Calculated estimated Vickers hardness and Debye temperature for crystals of space group Pm that contain antimony

We start from a table of 15 crystals of space group Pm that contain antimony. The columns give the estimated Vickers hardness and Debye temperature, which were obtained from PET-MAD-S 1.6 calculations run in UPET.

| crystal | estimated Vickers hardness (GPa) | elastic Debye temperature (K) |
|---|---|---|
| AlIn4SbAsP3 | 4 | 269.4 |
| Ga8Sb2As3P3 | 6 | 331.9 |
| Al7Ga2InSb6As4 | 5 | 288.2 |
| In6SbAs5 | 3 | 218.4 |
| Ga6Sb3AsP2 | 6 | 301.8 |
| Al2Ga2SbAsP2 | 6 | 358.2 |
| In2BSb2As | 4 | 240.4 |
| Al5InSb5As | 4 | 262.8 |
| Al6Sb2AsP3 | 6 | 387.2 |
| AlInSbP | 4 | 276.3 |
| GaIn3SbP3 | 4 | 272.2 |
| In8Sb3As5 | 3 | 211.8 |
| Al2In8SbAs3P6 | 4 | 276.1 |
| Al2GaIn2Sb3As2 | 4 | 252.2 |
| Ga3InSb4 | 4 | 236.0 |

The highest Debye temperature in the table belongs to Al6Sb2AsP3 (387.2 K). The lowest belongs to In8Sb3As5 (211.8 K). Comparing the columns, crystals with a higher Debye temperature mostly have a higher estimated Vickers hardness as well. Splitting the table helps here. The 11 crystals that contain indium average 254.9 K in Debye temperature, while the rest average 344.8 K.